Band gap and formation energy of crystals that contain lithium

We calculated the band gap and formation energy of 12 crystals that contain lithium with PBEsol, using ABINIT 10.8.3. The table collects the results. The mean atomic mass is not a calculated result. It follows from the formula.

```
crystal       structure  band gap (eV)  formation energy (eV/atom)  mean atomic mass (u)
KLiTaNbO6            R3          3.968                       -2.62                    42
KLiNb2O6            R32          1.941                       -2.55                    33
Li2MgGeO4          C2/m          3.497                       -2.19                    22
LiGaO2         I4_1/amd          3.330                       -2.02                    27
LiAgF2               Cm          0.862                       -1.87                    38
Li2PbSb2O7       I4/mmm          0.509                       -1.52                    48
RbLiO              Pnma          2.462                       -1.42                    36
LiAgCl2             R3m          2.222                       -1.14                    46
LiNbSe3            C2/m          0.000                       -0.79                    67
LiO         zinc blende          0.000                       -0.70                    11
LiSbS2             P3m1          0.442                       -0.60                    48
LiMgAgSn          F-43m          0.000                       -0.30                    64
```

Mean band gap: 2.244 eV for the 7 crystals that contain oxygen, 0.705 eV for all others. Crystals with a higher formation energy mostly have a smaller band gap. KLiNb2O6 and LiGaO2 are one counterexample. The formation energy of LiGaO2 (-2.02 eV/atom) is higher than that of KLiNb2O6 (-2.55 eV/atom), but the band gap of LiGaO2 (3.330 eV) is larger than that of KLiNb2O6 (1.941 eV).